### Mean nearest-neighbour distance and band gap of films that contain gallium

This table holds calculated values of the mean nearest-neighbour distance and band gap for 18 films that contain gallium. All calculations used PBEsol and were run in Quantum ESPRESSO.

```
crystal          crystal structure                     film  mean nearest-neighbour distance (Å)  band gap (eV)
GaIn2SbAs2(100)               Imm2                    8.6 Å                                2.545          0.936
ScGaIn2N4(110)                   –   9 Å, Ga at the surface                                2.184          0.000
Ga3Sb2As(100)                I-4m2                    6.3 Å                                2.554          0.000
LiGaO2(100)                 Pna2_1                    5.4 Å                                1.807          3.398
Al2GaP3(010)                     –   12 Å, P at the surface                                2.344          1.162
GaBSO2(010)                   Ima2                    9.0 Å                                1.651          1.115
GaP(110)                         –   10 Å, P at the surface                                2.336          0.858
AlGaPN(010)                     Cm                    3.5 Å                                1.933          2.641
Ti2Ga(10-10)              P6_3/mmc                   11.6 Å                                2.591          0.000
GaInSe2(110)                P4/mmm                    8.5 Å                                2.786          0.000
GaIn3N4(10-10)                   –  12 Å, Ga at the surface                                2.033          0.344
AlGa2InCu2(110)                  –   8 Å, In at the surface                                2.490          0.000
GaInSb2(11-20)                P3m1                    6.7 Å                                2.684          0.474
GaAl3N4(11-20)                P3m1                    4.7 Å                                1.835          1.814
GaRu3(100)                  I4/mmm                    7.4 Å                                2.548          0.000
ScGaN2(11-20)                 P3m1                    5.0 Å                                1.929          1.575
GaInN2(11-20)                    –   8 Å, In at the surface                                1.958          0.757
Al3GaInAs5(100)               Imm2                    6.1 Å                                2.475          0.000
```

In most cases, the crystal with the larger mean nearest-neighbour distance has the smaller band gap. Compare GaIn2SbAs2(100) and ScGaIn2N4(110): GaIn2SbAs2(100) has a larger mean nearest-neighbour distance, 2.545 Å against 2.184 Å, and still its band gap of 0.936 eV is larger than the 0.000 eV of ScGaIn2N4(110). At the top of the range in mean nearest-neighbour distance sits GaInSe2(110) with 2.786 Å, and at the bottom GaBSO2(010) with 1.651 Å.